GPAW 26.7.0 calculations at the PBEsol level provide the ionisation energy, electron affinity and minimum direct gap listed here for 11 films that contain phosphorus. Before these calculations, all structures were relaxed with PBE.

```
crystal           crystal structure                    film  ionisation energy (eV)  electron affinity (eV)  minimum direct gap (eV)
AlGaPN(11-20)                   R3m                   5.3 Å                   5.308                    4.69                      0.8
Al4GaP5(100)                    I-4                  17.4 Å                   5.543                    4.64                      1.1
BP(11-20)                  wurtzite                  11.2 Å                   5.457                    4.59                      1.5
GaIn2SbP2(11-20)               P3m1                   6.4 Å                   4.970                    4.48                      0.5
GaInP2(11-20)                  P3m1                   6.1 Å                   5.565                    4.48                      1.4
GaP(110)                          –  12 Å, P at the surface                   5.358                    4.23                      1.7
In3SbAsP(100)                  Imm2                  11.1 Å                   4.599                    4.15                      0.4
Ga4SbAsP2(11-20)                  –  8 Å, As at the surface                   5.148                    3.88                      1.3
LiMgP(10-10)                  P-62m                   5.7 Å                   3.941                    3.64                      0.4
InP(10-10)                 wurtzite                   3.6 Å                   5.333                    3.49                      1.9
SrIn2SbP(11-20)              P6_3mc                   8.8 Å                   3.686                    3.45                      0.3
```

The table shows a tendency for a higher ionisation energy to go along with a larger minimum direct gap. Al4GaP5(100) and InP(10-10) go against this tendency. The ionisation energy of Al4GaP5(100) is higher (5.543 eV against 5.333 eV), but its minimum direct gap is smaller (1.1 eV against 1.9 eV). Averaged over the 6 crystals that contain gallium, the ionisation energy is 5.315 eV. For the rest it is 4.603 eV.